### Computed bulk modulus, density and Young's modulus for crystals that contain yttrium

Calculations with PBEsol, carried out in the unnamed code, provide the bulk modulus, density and Young's modulus of the 9 crystals that contain yttrium listed below.

| crystal | structure | bulk modulus (GPa) | density (g/cm³) | Young's modulus (GPa) |
|---|---|---|---|---|
| YSc4InN6 | Pm | 196.0 | 5.430 | 330 |
| YGa4N5 | C2/m | 188.4 | 6.937 | 257 |
| HoY3N4 | Pm-3m | 168.8 | 7.129 | 304 |
| Y2ScAlO6 | R3 | 168.6 | 4.787 | 194 |
| YInN2 | P4/mmm | 166.5 | 7.092 | 266 |
| LuYO3 | R3c | 153.4 | 7.494 | 180 |
| Y5GaN6 | P-6m2 | 137.2 | 5.180 | 118 |
| YSc3Pt4Bi4 | P-43m | 107.3 | 11.125 | 122 |
| YTaO4 | Pmn2_1 | 103.7 | 4.258 | 51 |

As a rule, though not without exceptions, the crystals with the higher Young's modulus are also those with the higher bulk modulus. One exception is HoY3N4, compared with YGa4N5. Although the Young's modulus of HoY3N4 is higher (304 GPa against 257 GPa), its bulk modulus (168.8 GPa) is lower than that of YGa4N5 (188.4 GPa). Of the crystals in the table, YSc4InN6 has the highest Young's modulus, at 330 GPa, and YTaO4 has the lowest, at 51 GPa.